# Shear modulus and maximum zone-centre phonon frequency without LO shift of crystals that contain phosphorus

Calculated shear modulus and maximum zone-centre phonon frequency without LO shift of 12 crystals that contain phosphorus. Method PET-MAD-S 1.6, program UPET.

```
crystal      structure  shear modulus (GPa)  max. phonon at Γ, no LO shift (cm⁻¹)
In2SbP          P4/mmm                   35                                180.86
SrPdP         P6_3/mmc                   34                                283.15
In5As2P3           R3m                   27                                329.07
Cu2AgPSe4        I-42m                   21                                353.70
Ba2Li2AsP         Pmm2                   24                                362.35
Ga5In3P8          P3m1                   41                                381.02
AlGa2SbP2           Cm                   40                                419.60
Al8Sb3As2P3       P3m1                   36                                444.74
Al3Ga3AsP5        Pmm2                   47                                452.19
Ca2Li2AsP         Pmm2                   31                                456.74
Ga6PN5              Cm                   89                                676.71
Pt2PN3            P2_1                  144                                885.88
```

Mostly, a crystal with a higher maximum zone-centre phonon frequency without LO shift also has a higher shear modulus. An exception is Ba2Li2AsP: its maximum zone-centre phonon frequency without LO shift is higher than that of In2SbP (362.35 cm⁻¹ against 180.86 cm⁻¹), yet its shear modulus is lower (24 GPa against 35 GPa). Of all entries, Pt2PN3 has the highest shear modulus and Cu2AgPSe4 the lowest shear modulus, with 144 GPa and 21 GPa.